Films that contain platinum: work function and density of states near the Fermi level

The table below lists 13 films that contain platinum with their work function and density of states near the Fermi level, all calculated with r2SCAN in VASP. These runs start from structures that had already been relaxed with PBEsol.

\begin{tabular}{lrrrr}
\hline
crystal & crystal structure & film & work function (eV) & DOS within 0.2 eV of the Fermi level (states/eV per atom) \\
\hline
TaAl2Pt(010) & Pmc2\_1 & 5.7 Å & 3.957 & 0.989 \\
Sc4Hf2Pt9Si6(010) & – & 13 Å, Hf at the surface & 4.240 & 0.342 \\
Fe3Pt(111) & Cu3Au type & 8.5 Å & 4.995 & 1.109 \\
PdPtSi(010) & C2/m & 7.9 Å & 5.036 & 0.513 \\
Y3AuPt(100) & – & 8 Å, Pt at the surface & 3.409 & 0.973 \\
Pt2SiGe(100) & Pmma & 9.8 Å & 4.862 & 0.163 \\
Al4Ni3Pt(100) & Cmmm & 14.6 Å & 4.344 & 0.432 \\
Pt2Te3Se(010) & Cm & 4.0 Å & 4.251 & 0.632 \\
CuPtO2(110) & Pmna & 9.9 Å & 5.092 & 0.578 \\
LiMg2Pt(110) & Heusler & 6.8 Å & 3.849 & 0.422 \\
PtPb4(100) & P4/nbm & 10.0 Å & 3.994 & 0.469 \\
PtGe2(010) & Pnnm & 15.5 Å & 4.650 & 0.407 \\
Cu5Pt(10-10) & P-3m1 & 4.5 Å & 4.714 & 0.404 \\
\hline
\end{tabular}

Pt2SiGe(100) sits at the low end with a density of states near the Fermi level of 0.163 states/eV per atom, and Fe3Pt(111) at the high end with 1.109 states/eV per atom. Sorting by density of states near the Fermi level does not put the work function in any recognizable order. The mean density of states near the Fermi level is 0.339 states/eV per atom among the 3 crystals that contain silicon and 0.641 states/eV per atom among the others.